**Computed maximum shift of a host atom, outward shift of the neighbours and defect formation energy for a set of point defects in crystals that contain indium**

For 12 point defects in crystals that contain indium, we report the maximum shift of a host atom, outward shift of the neighbours and defect formation energy as obtained from calculations with MACE-MPA-0, run in MACE 0.3.16.

| crystal | crystal structure | defect | max. shift of a host atom (Å) | mean outward shift of neighbours (Å) | defect formation energy (eV) |
|---|---|---|---|---|---|
| AlGaIn2O6 | Cm | O vacancy (site 4 of 6), cell of 29 atoms | 0.362 | -0.4 | 4.929 |
| Al4InSb5 | R3m | Al vacancy (site 1 of 4), cell of 29 atoms | 0.256 | -0.2 | 1.606 |
| GaIn4P5 | R3m | In vacancy (site 2 of 4), cell of 29 atoms | 0.232 | -0.2 | 3.197 |
| InAlSb2 | R3m | Al-on-In antisite, cell of 28 atoms | 0.136 | -0.1 | -0.129 |
| AlGa2In2As5 | R3m | Ga-on-In antisite (site 1 of 2), cell of 40 atoms | 0.148 | -0.1 | -0.316 |
| GaInCdO4 | Imma | O vacancy (next to 1 Cd, 1 Ga and 2 In), cell of 27 atoms | 0.527 | -0.1 | 3.917 |
| AlGa2InO6 | Cm | Al-on-Ga antisite (6-fold site), cell of 30 atoms | 0.098 | -0.1 | -2.831 |
| ScZnInO4 | R3m | Sc-on-In antisite, cell of 28 atoms | 0.064 | -0.1 | -4.531 |
| Sc2InN3 | P-3m1 | Sc vacancy, +3% biaxial strain in the (0001) plane, cell of 23 atoms | 0.145 | 0.1 | 7.087 |
| AlGa3In4N8 | P3m1 | In-on-Ga antisite (site 3 of 3), cell of 48 atoms | 0.163 | 0.2 | 0.861 |
| AlIn2Cu3O6 | P-3m1 | Al vacancy, cell of 47 atoms | 0.275 | 0.3 | 7.581 |
| Al2Ga2InN5 | Cm | Al vacancy (site 2 of 2), cell of 29 atoms | 0.325 | 0.3 | 8.649 |

Across the table, crystals with a larger maximum shift of a host atom tend to have a higher defect formation energy as well, although the trend is not strict. Set against the Sc vacancy in Sc2InN3, the Al vacancy in Al4InSb5 breaks the pattern: with 0.256 Å its maximum shift of a host atom is larger than the 0.145 Å of the Sc vacancy in Sc2InN3, but with 1.606 eV its defect formation energy is lower than the 7.087 eV of the Sc vacancy in Sc2InN3.

In addition, the data set shows the O vacancy in GaInCdO4 with a larger maximum shift of a host atom than the Al vacancy in AlIn2Cu3O6 (0.527 Å and 0.275 Å, respectively), and the O vacancy in GaInCdO4 still ends up with a lower defect formation energy, 3.917 eV as opposed to 7.581 eV. For the 3 crystals that contain nitrogen, the mean defect formation energy comes to 5.532 eV, against 1.491 eV for the other entries.

The energies listed for the defects assume that the defects are neutral and that atoms are exchanged with the pure elements.